## Calculated effective electron mass, effective hole mass and minimum direct gap of crystals that contain germanium

Below are the calculated effective electron mass, effective hole mass and minimum direct gap of 15 crystals that contain germanium. All values come from LDA calculations in GPAW. All calculations start from structures relaxed with PBEsol.

```json
[
  {"crystal": "GeC3O8", "structure": "C2", "electron mass (mₑ)": 0.90, "hole mass (mₑ)": 2.02, "minimum direct gap (eV)": 4.1},
  {"crystal": "Si4GeSnO12", "structure": "C2", "electron mass (mₑ)": 0.91, "hole mass (mₑ)": 3.47, "minimum direct gap (eV)": 3.7},
  {"crystal": "BaGeO3", "structure": "P6_3mc", "electron mass (mₑ)": 0.35, "hole mass (mₑ)": 2.12, "minimum direct gap (eV)": 3.5},
  {"crystal": "Ca2TiGeN4", "structure": "I-4", "electron mass (mₑ)": 1.00, "hole mass (mₑ)": 2.02, "minimum direct gap (eV)": 2.9},
  {"crystal": "Si2GeSnO8", "structure": "C2/m", "electron mass (mₑ)": 0.31, "hole mass (mₑ)": 1.31, "minimum direct gap (eV)": 2.5},
  {"crystal": "Hf2GeSnO8", "structure": "Cmmm", "electron mass (mₑ)": 0.34, "hole mass (mₑ)": 1.72, "minimum direct gap (eV)": 1.9},
  {"crystal": "GeTeO4", "structure": "Cmmm", "electron mass (mₑ)": 0.88, "hole mass (mₑ)": 0.53, "minimum direct gap (eV)": 1.6},
  {"crystal": "Si2GePbO8", "structure": "C2/m", "electron mass (mₑ)": 0.26, "hole mass (mₑ)": 1.38, "minimum direct gap (eV)": 1.3},
  {"crystal": "HfGeSn2O8", "structure": "Pmmm", "electron mass (mₑ)": 0.25, "hole mass (mₑ)": 1.74, "minimum direct gap (eV)": 1.2},
  {"crystal": "Zn2GeO3", "structure": "P6_3mc", "electron mass (mₑ)": 0.28, "hole mass (mₑ)": 2.76, "minimum direct gap (eV)": 1.0},
  {"crystal": "ZnGeN2", "structure": "R-3m", "electron mass (mₑ)": 0.46, "hole mass (mₑ)": 0.62, "minimum direct gap (eV)": 1.0},
  {"crystal": "GeSnO4", "structure": "Pmn2_1", "electron mass (mₑ)": 0.19, "hole mass (mₑ)": 1.43, "minimum direct gap (eV)": 0.9},
  {"crystal": "GePbSeS", "structure": "Pmc2_1", "electron mass (mₑ)": 0.22, "hole mass (mₑ)": 0.48, "minimum direct gap (eV)": 0.9},
  {"crystal": "Ti4PdPt3Ge4", "structure": "P-43m", "electron mass (mₑ)": 0.53, "hole mass (mₑ)": 0.70, "minimum direct gap (eV)": 0.8},
  {"crystal": "GeSn3O8", "structure": "P2/m", "electron mass (mₑ)": 0.18, "hole mass (mₑ)": 1.44, "minimum direct gap (eV)": 0.8}
]
```

In general, the effective electron mass is larger where the minimum direct gap is larger. Si2GePbO8 does not follow this tendency: its minimum direct gap is larger than that of Ti4PdPt3Ge4 (1.3 eV compared with 0.8 eV), yet its effective electron mass is smaller (0.26 mₑ compared with 0.53 mₑ).